Mean nearest-neighbour distance, formation energy and density of crystals of space group Pm

Calculated values, PBEsol in VASP: mean nearest-neighbour distance, formation energy and density for 16 crystals of space group Pm, one row per crystal. The mean atomic mass is not a result of the calculations. It follows from the formula. These calculations don't tell me whether all of these crystals can actually be made. Some exist only on paper.

```
crystal,mean nearest-neighbour distance (Å),formation energy (eV/atom),density (g/cm³),mean atomic mass (u)
Al3GaSb3P,2.520,-0.17,4.258,68.4
TaNbP2O10,1.699,-2.23,4.401,35.4
Si4GeSn3,2.470,0.12,4.410,67.6
Al5Ga3Sb4As4,2.523,-0.20,4.524,70.7
MgZn2GeO4,1.966,-1.62,4.786,36.5
Ga4As3P,2.403,-0.32,5.050,66.8
Ga3In5Sb5P3,2.564,-0.09,5.368,92.8
In4SbAs2P,2.621,-0.14,5.443,95.2
In4TeS3,2.574,-0.43,5.616,85.4
MgCd7O8,2.137,-1.21,6.205,58.7
WGeO5,1.849,-1.81,7.033,48.1
Cd2Hg8TeSeS8,2.558,-0.25,7.173,114.6
VPdPt2Si2Ge2,2.464,-0.48,10.283,93.6
NiPd2PtGe4,2.441,-0.47,10.284,94.6
CoIr3Si4,2.356,-0.70,11.635,93.5
Ag5Au3,2.852,-0.03,13.989,141.3
```

Of all rows, Ag5Au3 shows the largest mean nearest-neighbour distance, at 2.852 Å. The smallest mean nearest-neighbour distance belongs to TaNbP2O10, at 1.699 Å. On the whole the mean nearest-neighbour distance goes up with the formation energy, with some exceptions. One exception is Si4GeSn3: its formation energy is higher than that of In4TeS3 (0.12 eV/atom against −0.43 eV/atom), yet its mean nearest-neighbour distance is smaller (2.470 Å against 2.574 Å).